# Maximum atomic spin moment and maximum gap near the Fermi level of point defects in crystals that contain titanium

The table covers 13 point defects in crystals that contain titanium. Each row gives the maximum atomic spin moment and maximum gap near the Fermi level as calculated with HSE06 in VASP. The crystal structures were relaxed with r2SCAN beforehand, and these calculations use those geometries.

```
crystal    crystal structure                                             defect  max. spin moment of an atom (μB)  max. gap near the Fermi level (eV)
Ti5SiN8                  I-4                         Ga-doped, cell of 28 atoms                               0.1                               2.108
Mg4HfTiO8               C2/m  Ti-on-Mg antisite (4-fold site), cell of 28 atoms                               0.9                               2.713
Sr3Ti2O7              I4/mmm                         Ga-doped, cell of 48 atoms                               0.1                               3.034
TiVO3                    R3c                       Ti vacancy, cell of 39 atoms                               2.3                               0.921
PbTiO3                  P4mm                          P-doped, cell of 40 atoms                               0.2                               2.521
BaTiO3                  Amm2         O vacancy (next to 2 Ti), cell of 29 atoms                               0.4                               2.307
TiO2                I4_1/amd                                            12.5% H                               0.4                               2.957
SrTiO3      cubic perovskite                         Mg-doped, cell of 35 atoms                               0.1                               3.369
ThTi2O6                 C2/c                                             25% In                               0.5                               2.932
MgTiO3                     –         Ti-on-Mg antisite, sheet, cell of 30 atoms                               0.9                               2.263
BaTiB2O6                 R-3                         Sb-doped, cell of 40 atoms                               0.3                               2.853
Ti2N2O                    Cc                                              25% C                               0.3                               1.063
MgTi2O5                 Cmcm                         Cu-doped, cell of 48 atoms                               0.8                               3.725
```

I could not find a consistent link between the maximum atomic spin moment and the maximum gap near the Fermi level in these data. The Ti vacancy in TiVO3 sits at the low end with a maximum gap near the Fermi level of 0.921 eV, and Cu-doped MgTi2O5 at the high end with 3.725 eV.